### Worked example with crystals of space group Pm: Debye temperature and volume per atom

The table below lists the Debye temperature and volume per atom of 15 crystals of space group Pm, all calculated with PET-OMAD-S in UPET.

| crystal | elastic Debye temperature (K) | volume per atom (Å³) |
|---|---|---|
| Zr3HfSi3Ge | 433.5 | 17.4 |
| ZrTiTa2Si4 | 462.2 | 15.4 |
| GaAl3N4 | 785.3 | 10.7 |
| ZrTiSiGe | 475.8 | 16.4 |
| AlGaIn3Sb5 | 215.0 | 32.2 |
| TaNbSe3 | 274.6 | 19.5 |
| MgZnCd2Te4 | 175.6 | 32.4 |
| Al3Ga2B3N8 | 914.3 | 8.8 |
| ZnCd3Se4 | 193.9 | 26.6 |
| TaNbW2C2N2 | 601.9 | 10.5 |
| Hf4Ti2C3N3 | 578.4 | 11.1 |
| Pd4Si3Ge | 359.5 | 14.8 |
| MgZnCd8Se10 | 186.4 | 27.4 |
| ZrHfSiGe | 365.8 | 17.6 |
| ZrHf3Ti2N6 | 562.3 | 10.8 |

The highest Debye temperature belongs to Al3Ga2B3N8, at 914.3 K. At the other end sits MgZnCd2Te4, whose Debye temperature of 175.6 K is the lowest in the table. One trend stands out: when the Debye temperature is higher, the volume per atom is in most cases smaller.

Exceptions do occur, such as Zr3HfSi3Ge compared with Pd4Si3Ge. With 433.5 K against 359.5 K, Zr3HfSi3Ge has the higher Debye temperature, but its volume per atom (17.4 Å³) is larger than that of Pd4Si3Ge (14.8 Å³). The 5 crystals that contain nitrogen have a mean Debye temperature of 688.4 K. For the others, the mean is 314.2 K.